Listed below are the density of states near the Fermi level and work function of 12 sheets that contain tellurium, each computed at the LDA level with SIESTA. Before the properties were calculated, each structure had been relaxed at the PBE+D3(BJ) level.

| crystal | form | DOS within 0.2 eV of the Fermi level (states/eV per atom) | work function (eV) |
|---|---|---|---|
| Hf3Te2Se3S | single layer | 0.163 | 5.283 |
| WMoTe4 | single layer | 0.194 | 4.662 |
| W4Te7Se | single layer | 0.204 | 4.569 |
| ZrTeSe | single layer | 0.258 | 5.125 |
| ZrTe2 | 3 layers | 0.326 | 5.111 |
| In2Te3 | 2 layers | 0.348 | 5.333 |
| Ge2P2Te | single layer | 0.386 | 4.971 |
| SiTe2 | parallel, Te over a deeper Te | 0.445 | 4.896 |
| TaGaTe4 | 3 layers | 0.484 | 5.099 |
| Ti2PTe2 | 2 layers | 0.490 | 5.142 |
| NbSbTe4 | 2 layers | 0.535 | 4.678 |
| VAlTe4 | single layer | 0.642 | 5.116 |

A comparison of the work function with the density of states near the Fermi level revealed no systematic connection for these crystals. For ZrTeSe and VAlTe4, the work function was almost equal, 5.125 eV versus 5.116 eV, while the density of states near the Fermi level was 0.258 states/eV per atom for ZrTeSe and 0.642 states/eV per atom for VAlTe4.